### Formation energy, lattice parameter a and density calculated for crystals of space group P2_1 that contain sulfur

This table reports the formation energy, lattice parameter a and density of 10 crystals of space group P2_1 that contain sulfur, calculated with PET-OMat-S using UPET. Unlike the other columns, the mean atomic mass comes from the formula alone, not from the calculations.

| crystal | formation energy (eV/atom) | a (Å) | density (g/cm³) | mean atomic mass (u) |
|---|---|---|---|---|
| Ba2SnPbS4 | -1.3146 | 6.27 | 4.8 | 91 |
| Pd2TeS3 | -0.1461 | 6.19 | 6.3 | 73 |
| Co2SbAsS2 | -0.3764 | 5.72 | 6.7 | 63 |
| Fe2SbAsS2 | -0.3847 | 5.90 | 6.6 | 62 |
| Co2GeSeS2 | -0.3619 | 5.58 | 6.3 | 56 |
| Ni2TeCS2 | 0.1890 | 5.33 | 5.7 | 54 |
| Ni2AsPS2 | -0.3508 | 5.62 | 5.4 | 48 |
| Na5InSe2S2 | -1.0160 | 7.00 | 2.9 | 45 |
| Na5YSe2S2 | -1.2940 | 6.96 | 2.7 | 43 |
| Na5AlSe2S2 | -1.1294 | 6.93 | 2.5 | 36 |

Among these crystals, Na5InSe2S2 has the largest lattice parameter a, 7.00 Å, and Ni2TeCS2 the smallest lattice parameter a, 5.33 Å. There is a general tendency for the lattice parameter a to be smaller where the formation energy is higher. One deviation concerns Na5InSe2S2 and Ba2SnPbS4, where the formation energy is higher for Na5InSe2S2 (-1.0160 eV/atom, compared with -1.3146 eV/atom for Ba2SnPbS4) but the lattice parameter a of Na5InSe2S2 (7.00 Å) is larger than that of Ba2SnPbS4 (6.27 Å). Another exception concerns Pd2TeS3 and Co2SbAsS2: Pd2TeS3 has the higher formation energy of the two (-0.1461 eV/atom versus -0.3764 eV/atom), yet its lattice parameter a (6.19 Å) is larger than that of Co2SbAsS2 (5.72 Å). On average, crystals that contain sodium (3 of them) show a lattice parameter a of 6.96 Å, and the others one of 5.80 Å.